### Table of distance to the site's neighbours and density of states near the Fermi level: point defects in crystals that contain tantalum

This table covers 17 point defects in crystals that contain tantalum. Their distance to the site's neighbours and density of states near the Fermi level come from PBEsol calculations run in VASP 6.6.1.

| crystal | crystal structure | defect | mean distance to neighbours (Å) | DOS within 0.4 eV of the Fermi level (states/eV per atom) |
|---|---|---|---|---|
| TaN | WC type | 12.5% Nb | 2.23 | 0.08 |
| Ta2PdS6 | – | 16.7% W, sheet | 2.45 | 0.17 |
| TaWMo2Si8 | Pmmm | 6.25% In | 2.72 | 0.26 |
| HfTaC2 | R-3m | Zr-doped, cell of 28 atoms | 2.30 | 0.27 |
| HfTaNbC3 | P3m1 | Zr-doped, cell of 24 atoms | 2.29 | 0.28 |
| HfTa2C3 | P2/m | 25% Nb | 2.25 | 0.29 |
| TaNbN2 | P-3m1 | 5.56% S | 2.35 | 0.30 |
| TaSiC2 | P3m1 | P-doped, cell of 36 atoms | 2.36 | 0.33 |
| TaMoN2 | P3m1 | O-doped, cell of 32 atoms | 2.24 | 0.33 |
| TaNbC2 | R-3m | W-doped, cell of 32 atoms | 2.20 | 0.34 |
| TaNb3C4 | Pm-3m | W-doped, cell of 32 atoms | 2.21 | 0.35 |
| Ta4CN | P-3m1 | O-doped, cell of 24 atoms | 2.21 | 0.40 |
| Ta3NiSi4 | Pm | 25% As | 2.63 | 0.47 |
| Ta3BeGa | Cmmm | Al-doped, cell of 30 atoms | 2.66 | 0.52 |
| Ti3Ta5C4 | P3m1 | 16.7% Zr | 2.30 | 0.62 |
| TaCo3 | Cu3Au type | Nb-doped, cell of 32 atoms | 2.53 | 1.08 |
| Ta | bcc | Na-doped, cell of 32 atoms | 2.89 | 1.26 |

- The largest distance to the site's neighbours in the table belongs to Na-doped Ta, at 2.89 Å, and the smallest to W-doped TaNbC2, at 2.20 Å.
- The density of states near the Fermi level does not follow the distance to the site's neighbours in any clear way here.
- Averaged over the 8 crystals that contain carbon, the distance to the site's neighbours is 2.27 Å, against 2.52 Å for the rest.